The table lists the minimum direct gaps of 18 crystals with the wurtzite structure, calculated with GLLB-SC in GPAW 26.7.0. The structures used here are those relaxed with PBEsol. The mean atomic mass is taken from the formula, not from any calculation.

\begin{tabular}{lrr}
\hline
crystal & mean atomic mass (u) & minimum direct gap (eV) \\
\hline
InP & 72.9 & 1.571 \\
AlSb & 74.4 & 1.913 \\
GaP & 50.3 & 2.272 \\
ZnSe & 72.2 & 2.413 \\
AgBr & 93.9 & 2.512 \\
AgI & 117.4 & 2.543 \\
CuI & 95.2 & 2.736 \\
AgH & 54.4 & 2.927 \\
AgCl & 71.7 & 2.959 \\
ZnS & 48.7 & 3.851 \\
AlP & 29.0 & 3.928 \\
GeC & 42.3 & 4.056 \\
MgSe & 51.6 & 4.996 \\
SiC & 20.0 & 5.495 \\
BeS & 20.5 & 7.045 \\
LiBr & 43.4 & 8.523 \\
LiCl & 21.2 & 10.217 \\
LiF & 13.0 & 13.579 \\
\hline
\end{tabular}

Crystals with a larger minimum direct gap mostly have a lower mean atomic mass. AgI and InP run against the tendency. AgI has the larger minimum direct gap, 2.543 eV against 1.571 eV, yet the higher mean atomic mass, 117.4 u against 72.9 u.